Calculations with WC in Quantum ESPRESSO 7.5 gave the density of states near the Fermi level and maximum atomic spin moment of 12 crystals that contain manganese shown in the table. Crystal structures were relaxed with PBE before these calculations.

| crystal | structure | DOS within 0.2 eV of the Fermi level (states/eV per atom) | max. spin moment of an atom (μB) |
|---|---|---|---|
| MnB2 | P6/mmm | 0.3 | 1.7 |
| LaMn2Ge2 | I4/mmm | 0.7 | 2.2 |
| Mn3GaFe3Ge | P4mm | 0.7 | 2.2 |
| MnAl4Au | I422 | 0.4 | 2.2 |
| Mn2ZnAl4Ni | Pmmm | 0.4 | 2.4 |
| Mn2Al4NiHg | Pmmm | 0.5 | 2.5 |
| Mn2Ni2N | Cmmm | 0.7 | 2.5 |
| MnFe2Pt | P3m1 | 1.3 | 2.6 |
| MnFeNi2 | Pmmm | 1.8 | 3.1 |
| MnFeNi6 | P4/mmm | 0.7 | 3.3 |
| MnFeNi3Pt3 | P4mm | 0.7 | 3.5 |
| MnFePt6 | P4/mmm | 0.8 | 3.8 |

- The largest maximum atomic spin moment in the table is that of MnFePt6 (3.8 μB), the smallest that of MnB2 (1.7 μB).
- Density of states near the Fermi level and maximum atomic spin moment tend to rise together across the table.
- LaMn2Ge2 departs from the tendency relative to Mn2Al4NiHg: density of states near the Fermi level 0.7 states/eV per atom against 0.5 states/eV per atom, maximum atomic spin moment 2.2 μB against 2.5 μB. Its maximum atomic spin moment is thus smaller although its density of states near the Fermi level is higher.
- Crystals that contain platinum (3 entries) have a mean maximum atomic spin moment of 3.3 μB, the others one of 2.5 μB.